# Table of work function, density of states near the Fermi level and surface energy for films that contain tin

For each of 14 films that contain tin, the following table gives the work function, density of states near the Fermi level and surface energy as calculated with LDA in GPAW.

\begin{tabular}{lrrrrr}
\hline
crystal & crystal structure & film & work function (eV) & DOS within 0.2 eV of the Fermi level (states/eV per atom) & surface energy (J/m²) \\
\hline
AuSn2(001) & I4/mmm & 19.4 Å & 4.56 & 0.38 & 0.397 \\
NiSnSb2(11-20) & R3m & 6.3 Å & 4.69 & 0.71 & 0.426 \\
CaSn(010) & Cmcm & 5.6 Å & 2.73 & 0.44 & 0.510 \\
MgSn(100) & Pmmn & 7.1 Å & 4.64 & 0.40 & 0.560 \\
LiMg2Sn(010) & Cm & 5.0 Å & 3.63 & 0.50 & 0.668 \\
AgAuSn2(10-10) & P-3m1 & 3.7 Å & 4.57 & 0.49 & 0.702 \\
PtSn4(110) & Ccce & 8.3 Å & 4.42 & 0.45 & 0.770 \\
MoSnO4(100) & Cmmm & 6.6 Å & 4.77 & 0.60 & 0.824 \\
AuSn(11-20) & NiAs type & 6.5 Å & 4.65 & 0.69 & 0.925 \\
Ag2PdSn(100) & Pmmn & 9.2 Å & 4.93 & 0.37 & 1.063 \\
CoNiSiSn(110) & P4mm & 4.5 Å & 4.77 & 0.87 & 1.121 \\
Cu3Sn(100) & Pmmn & 4.2 Å & 4.80 & 0.50 & 1.217 \\
RhSn(001) & P2\_13 & 10.2 Å & 4.66 & 0.53 & 1.278 \\
LiCu2Sn(10-10) & P6\_3/mmc & 7.3 Å & 5.01 & 0.44 & 1.713 \\
\hline
\end{tabular}

Across the table, the surface energy ranges from 0.397 J/m² for AuSn2(001) to 1.713 J/m² for LiCu2Sn(10-10). Moving to entries with a larger work function, one usually finds that the surface energy is higher as well. An exception is NiSnSb2(11-20): its work function (4.69 eV) is larger than that of PtSn4(110) (4.42 eV), yet its surface energy, 0.426 J/m², is lower than that of PtSn4(110) (0.770 J/m²). Despite nearly equal work function (4.69 eV for NiSnSb2(11-20), 4.66 eV for RhSn(001)), these two crystals differ clearly in surface energy (0.426 J/m² and 1.278 J/m²).